# Estimated Vickers hardness, elastic constant C12, elastic constant C13 and elastic constant C11 of crystals that contain arsenic

Below are the estimated Vickers hardness, elastic constant C12, elastic constant C13 and elastic constant C11 of 16 crystals that contain arsenic, all computed with r2SCAN using GPAW 26.7.0.

| crystal | structure | estimated Vickers hardness (GPa) | C12 (GPa) | C13 (GPa) | C11 (GPa) |
|---|---|---|---|---|---|
| B2SbAs | P-4m2 | 16.62 | 18.4 | 62.6 | 277.6 |
| Al3As2P | I-4m2 | 7.10 | 31.9 | 61.0 | 154.6 |
| Ga5BAs6 | P3m1 | 7.49 | 48.9 | 38.3 | 146.9 |
| GaAs | wurtzite | 7.02 | 47.5 | 30.5 | 142.3 |
| AlAs | wurtzite | 6.58 | 51.5 | 35.4 | 140.4 |
| Ga5InAs6 | P3m1 | 6.46 | 41.8 | 34.5 | 133.9 |
| Ga3SbAs2 | I-4m2 | 6.33 | 22.8 | 46.4 | 129.4 |
| GaInAs2 | P-4m2 | 5.48 | 26.0 | 49.1 | 120.3 |
| GaAlAs2 | I-42d | 6.92 | 54.2 | 54.2 | 117.7 |
| Al4SbAsP2 | P-42m | 6.64 | 56.1 | 55.7 | 116.8 |
| AlInAs2 | P3m1 | 5.30 | 46.2 | 33.2 | 116.6 |
| Al2SbAs | P3m1 | 5.51 | 41.4 | 30.2 | 116.3 |
| In2AsP | P3m1 | 4.74 | 46.2 | 33.6 | 109.0 |
| Ga2InSb2As | I-4m2 | 4.74 | 21.4 | 40.2 | 102.6 |
| GaInAs2 | I-42d | 5.59 | 48.8 | 48.9 | 99.9 |
| AlInSbAs | P3m1 | 4.54 | 38.3 | 26.6 | 99.6 |

Estimated Vickers hardness and elastic constant C11 mostly rise together: a higher estimated Vickers hardness usually means a higher elastic constant C11. GaAlAs2 and Ga5InAs6 are an exception. With 6.92 GPa against 6.46 GPa, GaAlAs2 has the higher estimated Vickers hardness, yet its elastic constant C11 of 117.7 GPa is lower than the 133.9 GPa of Ga5InAs6.